Maximum gap near the Fermi level and distance to the site's neighbours of point defects in crystals that contain silicon from calculation

Listed below are 9 point defects in crystals that contain silicon with their maximum gap near the Fermi level and distance to the site's neighbours, all calculated with LDA in the unnamed plane-wave code.

| crystal | crystal structure | defect | max. gap near the Fermi level (eV) | mean distance to neighbours (Å) |
|---|---|---|---|---|
| ZrHfSi2O8 | I-4m2 | Ga-doped, cell of 48 atoms | 4.760 | 1.7887 |
| Li2SiO3 | Cmc2_1 | Cd-doped, cell of 36 atoms | 3.726 | 2.3020 |
| Si3Ge3N8 | Imm2 | In-doped, cell of 28 atoms | 2.282 | 2.0177 |
| Si3SnC4 | P-43m | Bi-doped, cell of 64 atoms | 1.780 | 2.1420 |
| SiC | wurtzite | Ge-doped, cell of 36 atoms | 1.508 | 2.1695 |
| ZrSiGe2O8 | C2/m | Bi-doped, cell of 48 atoms | 1.256 | 2.1489 |
| Si7SnC8 | F-43m | 3.12% As | 1.126 | 2.2400 |
| Si7Ge3 | Cm | P-doped, cell of 30 atoms | 0.468 | 2.3261 |
| SiGe3 | C2/m | P-doped, cell of 48 atoms | 0.254 | 2.3819 |

As a rule, though not always, the entries with a larger maximum gap near the Fermi level show a smaller distance to the site's neighbours. Consider Cd-doped Li2SiO3 and Bi-doped ZrSiGe2O8. Although the maximum gap near the Fermi level of Cd-doped Li2SiO3 is larger (3.726 eV against 1.256 eV), its distance to the site's neighbours is larger: 2.3020 Å against 2.1489 Å.